## Results for films with (111) faces that contain gold: mean nearest-neighbour distance, work function and density of states near the Fermi level

For 10 films with (111) faces that contain gold, we calculated the mean nearest-neighbour distance, work function and density of states near the Fermi level with PBEsol, using VASP. The results are collected in the table.

```
crystal         crystal structure                     film  mean nearest-neighbour distance (Å)  work function (eV)  DOS within 0.2 eV of the Fermi level (states/eV per atom)
In4Au3Si2(111)                  –  11 Å, Si at the surface                                2.788                4.81                                                       0.33
Au(111)                         –   7 Å, Au at the surface                                2.883                5.26                                                       0.32
AuPt2(111)                      –  14 Å, Au at the surface                                2.766                5.46                                                       1.23
Fe2Au(111)                      –   7 Å, Fe at the surface                                2.687                4.42                                                       1.55
Ag2Au3(111)                     –  12 Å, Ag at the surface                                2.868                4.71                                                       0.29
Ni2Au(111)                      –   7 Å, Ni at the surface                                2.592                4.87                                                       2.17
In2Au(111)           antifluorite                    7.5 Å                                2.827                3.97                                                       0.43
CoAu(111)                       –   8 Å, Au at the surface                                2.403                5.06                                                       0.42
Ga4In2Au3(111)                  –  10 Å, In at the surface                                2.661                4.03                                                       0.44
Ag2Au(111)                      –   7 Å, Ag at the surface                                2.866                4.73                                                       0.31
```

In most cases, the crystals whose density of states near the Fermi level is higher are those whose mean nearest-neighbour distance is smaller. Not every pair fits. Take AuPt2(111) (density of states near the Fermi level 1.23 states/eV per atom, mean nearest-neighbour distance 2.766 Å) and CoAu(111) (density of states near the Fermi level 0.42 states/eV per atom, mean nearest-neighbour distance 2.403 Å): AuPt2(111) has the higher density of states near the Fermi level, yet its mean nearest-neighbour distance is larger. With 2.17 states/eV per atom, the density of states near the Fermi level of Ni2Au(111) is the highest in this table. The density of states near the Fermi level of Ag2Au3(111), 0.29 states/eV per atom, is the lowest.